For each of 9 crystals that contain sulfur, the file records the mean nearest-neighbour distance, band gap, density and formation energy as calculated with r2SCAN+D4 using VASP 6.6.1.

```
crystal             mean nearest-neighbour distance (Å)  band gap (eV)  density (g/cm³)  formation energy (eV/atom)
SiTeS (Ima2)                                     2.2656            1.3              3.4                       −0.40
SeS3 (Im-3m)                                     2.6262            0.0              4.0                        0.47
Si2TeS3 (Cm)                                     2.1961            2.2              2.8                       −0.60
GaSb3Te2Se2S2 (Cm)                               2.6463            0.6              5.5                       −0.27
BiS2 (Pa-3)                                      2.7907            0.0              6.0                       −0.09
GaTlS2 (P3m1)                                    2.4671            0.8              5.8                       −0.48
Sb4Te2Se3S (Pm)                                  2.8674            0.6              5.9                       −0.24
Ga2S5 (C2/m)                                     2.2689            1.7              3.3                       −0.49
Mg2SbS2 (P6_3/mmc)                               2.5533            0.0              3.2                       −0.68
```

In most cases, the entries with a larger mean nearest-neighbour distance are those with a smaller band gap. The trend does not hold for Sb4Te2Se3S and SeS3. Although Sb4Te2Se3S has the larger mean nearest-neighbour distance of the two (2.8674 Å versus 2.6262 Å), its band gap of 0.6 eV is larger than that of SeS3 (0.0 eV).

Likewise, GaSb3Te2Se2S2 has a larger mean nearest-neighbour distance than Mg2SbS2 (2.6463 Å versus 2.5533 Å), whilst its band gap is larger (0.6 eV versus 0.0 eV). Of the crystals in the table, 4 contain tellurium. Their mean band gap is 1.2 eV, whereas the others average 0.5 eV.